For 13 point defects in crystals that contain zinc I computed the maximum atomic spin moment and maximum gap near the Fermi level with r2SCAN in VASP. The table gives the results.

| crystal | crystal structure | defect | max. spin moment of an atom (μB) | max. gap near the Fermi level (eV) |
|---|---|---|---|---|
| KZnF3 | cubic perovskite | K vacancy, cell of 34 atoms | 0.060 | 4.77 |
| CaZnC2O6 | R-3 | Al-doped, cell of 40 atoms | 0.166 | 4.30 |
| MgZnO2 | P3m1 | Zn vacancy (site 3 of 3), cell of 47 atoms | 0.259 | 3.11 |
| MgZn2O3 | P-3m1 | Zn vacancy, cell of 23 atoms | 0.277 | 2.79 |
| MgZnSnO4 | Imma | Mg-on-Sn antisite, cell of 28 atoms | 0.284 | 2.28 |
| InGaZnO4 | R3m | Ga vacancy, cell of 27 atoms | 0.371 | 1.80 |
| ZnS | zinc blende | Pt-doped, cell of 32 atoms | 0.935 | 1.40 |
| ZnWO4 | P2/c | 6.25% N | 0.567 | 1.39 |
| Zn3SeS2 | Cm | 8.33% Sb | 0.249 | 1.36 |
| Mg2ZnHgO4 | Amm2 | Zn vacancy, cell of 31 atoms | 0.323 | 1.22 |
| Zn2Sn3O8 | P6_3mc | N-doped, cell of 26 atoms | 0.553 | 1.13 |
| ZnSnO3 | R-3 | Fe-doped, cell of 40 atoms | 3.510 | 1.03 |
| ZnMoO4 | P2/c | Cu-doped, cell of 24 atoms | 0.687 | 0.80 |

The maximum atomic spin moment and the maximum gap near the Fermi level tend to run against each other: a larger maximum atomic spin moment mostly comes with a smaller maximum gap near the Fermi level. The Mg-on-Sn antisite in MgZnSnO4 and Zn3SeS2 with 8.33% Sb go against this. The Mg-on-Sn antisite in MgZnSnO4 has the larger maximum atomic spin moment of the two (0.284 μB against 0.249 μB), but its maximum gap near the Fermi level of 2.28 eV is larger than the 1.36 eV of Zn3SeS2 with 8.33% Sb.